Here are 13 crystals of space group I4/mcm that contain oxygen with their lattice parameter c and maximum zone-centre phonon frequency without LO shift. Every value was computed with PBE, and the runs were done in VASP 6.6.1.

```
crystal	c (Å)	max. phonon at Γ, no LO shift (cm⁻¹)
AlGaO3	6.80	1151.86
ScAlO3	7.20	884.18
MgTiO3	7.53	860.35
AlInO3	7.22	858.44
SrHfO3	8.33	803.03
LuAlO3	7.37	795.13
SrTiO3	7.90	789.77
SrZrO3	8.40	775.70
YAlO3	7.47	768.06
LaAlO3	7.67	729.62
LaScO3	8.17	718.12
SrSnO3	8.35	707.17
GaBiO3	7.95	670.46
```

The maximum zone-centre phonon frequency without LO shift spans from 670.46 cm⁻¹ for GaBiO3 up to 1151.86 cm⁻¹ for AlGaO3. Sorting the table by lattice parameter c shows that the maximum zone-centre phonon frequency without LO shift mostly goes the other way, so a larger lattice parameter c tends to go with a lower maximum zone-centre phonon frequency without LO shift. An exception to this trend shows up with SrHfO3 and YAlO3. Although SrHfO3 has the larger lattice parameter c of the two (8.33 Å against 7.47 Å), its maximum zone-centre phonon frequency without LO shift is higher, at 803.03 cm⁻¹ against 768.06 cm⁻¹. A clean group trend shows up in ScAlO3 884.18 cm⁻¹, YAlO3 768.06 cm⁻¹, LaAlO3 729.62 cm⁻¹. As one element moves down its group, the maximum zone-centre phonon frequency without LO shift goes down each time.